# Volume per atom and formation energy for a set of crystals of space group P6_3/mmc

Calculations with PBE, performed in VASP 6.6.1, provide the volume per atom and formation energy of the 12 crystals of space group P6_3/mmc gathered in the following table. As a rule, PBE slightly overestimates volumes, which makes the resulting densities slightly too low.

```
crystal,volume per atom (Å³),formation energy (eV/atom)
SrCo9P5,12.72,-0.64
LuInO3,13.98,-2.58
SmMg2Mn9,14.73,0.17
Ho3GaFe6Ni2,15.15,-0.18
TmMn2Si,15.40,-0.34
LuNiP,16.03,-1.22
Tb4Mn5Co3,16.22,0.00
SrNi3Ge2,16.88,-0.45
Co6SiBi4,17.50,0.26
Ni2SbTe2,21.53,-0.27
GdTlHg,26.52,-0.32
Ca2Sn,30.42,-0.64
```

Of all entries, Co6SiBi4 shows the highest formation energy and LuInO3 the lowest. Within this table, the formation energy and the volume per atom show no clear relation to each other.